For 8 crystals of space group I-4 we calculated the lattice parameter a, formation energy and effective hole mass with PBE+D3(BJ), using CP2K 2026.2. The results are collected in the table below. Note for newcomers: the mean atomic mass column comes from the chemical formula, not from the calculations.

| crystal | a (Å) | mean atomic mass (u) | formation energy (eV/atom) | hole mass (mₑ) |
|---|---|---|---|---|
| Li2GePbS4 | 5.7222 | 53 | -0.83 | 0.88 |
| CdAg2SiSe4 | 6.0020 | 84 | -0.30 | 0.81 |
| Li2GePbSe4 | 6.0073 | 76 | -0.62 | 0.75 |
| Ag2SnPbSe4 | 6.1650 | 107 | -0.18 | 0.71 |
| MgAg2GeS4 | 5.7339 | 55 | -0.60 | 0.61 |
| GaCu2BSe4 | 5.4448 | 65 | -0.27 | 0.34 |
| InTlTe5 | 8.0398 | 137 | -0.19 | 0.24 |
| CdCu2SiSe4 | 5.6411 | 73 | -0.31 | 0.16 |

The highest formation energy in the table belongs to Ag2SnPbSe4, and the lowest formation energy belongs to Li2GePbS4. The table shows a positive tendency between formation energy and mean atomic mass. A higher formation energy mostly comes with a higher mean atomic mass. GaCu2BSe4 and Li2GePbSe4 go against this tendency. The formation energy of GaCu2BSe4 (-0.27 eV/atom) is higher than that of Li2GePbSe4 (-0.62 eV/atom), yet its mean atomic mass (65 u) is lower than the mean atomic mass of Li2GePbSe4 (76 u). The 3 crystals that contain germanium have a mean formation energy of -0.68 eV/atom. The others average -0.25 eV/atom.